**Results for crystals that contain oxygen: mean nearest-neighbour distance, minimum direct gap and density**

This table collects calculated values of mean nearest-neighbour distance, minimum direct gap and density for 11 crystals that contain oxygen. The calculations used revPBE+D3(BJ) as implemented in CP2K 2026.2. Unlike the other columns, the mean atomic mass requires no calculation beyond the formula.

```
crystal,mean nearest-neighbour distance (Å),minimum direct gap (eV),density (g/cm³),mean atomic mass (u)
GaInCu2O4 (P2/m),1.92,0.3,6.2,47
RbKO (P4/nmm),2.59,1.5,3.1,47
PbO (Pbcm),2.29,2.0,9.7,112
KNO2 (Cm),1.67,2.6,1.8,21
SrSeO4 (F-43m),1.92,3.0,3.5,38
Mg3ZnO4 (Pm-3m),2.12,3.5,4.4,25
CaO (rock salt),2.40,4.2,3.4,28
ZnAl2O4 (spinel),1.92,4.2,4.6,26
Al2O3 (Cmcm),1.86,4.7,4.2,20
Al2O3 (R-3c),1.85,6.3,4.0,20
CO2 (Ima2),1.40,7.1,2.6,15
```

At 2.59 Å, the mean nearest-neighbour distance of RbKO is the largest in the table. At the other end stands CO2, with 1.40 Å. Where the mean nearest-neighbour distance is larger, the mean atomic mass is usually higher too. One exception is CaO. Its mean nearest-neighbour distance of 2.40 Å exceeds the 1.92 Å of GaInCu2O4, but its mean atomic mass (28 u) is lower than that of GaInCu2O4 (47 u).